Listed below are 8 crystals of the ReO3 type with their density and lattice parameter a, as computed with PBE in VASP 6.6.1. The mean atomic mass given in the table derives from the formula alone.

| crystal | density (g/cm³) | a (Å) | mean atomic mass (u) |
|---|---|---|---|
| TaSi3 | 3.73 | 4.904 | 66 |
| Rb3N | 2.16 | 5.928 | 68 |
| Ir3P | 12.05 | 4.375 | 152 |
| Hf3Cu | 8.42 | 4.907 | 150 |
| CdTe3 | 4.46 | 5.692 | 124 |
| Cu3N | 6.04 | 3.833 | 51 |
| W3B | 12.96 | 4.161 | 141 |
| HfGe3 | 4.68 | 5.202 | 99 |

Crystals with a higher density generally have a smaller lattice parameter a. Although Ir3P has a higher density than Cu3N (12.05 g/cm³ and 6.04 g/cm³), its lattice parameter a of 4.375 Å is larger than the 3.833 Å of Cu3N. Rb3N has the largest lattice parameter a in the table, 5.928 Å. The smallest value, 3.833 Å, belongs to Cu3N.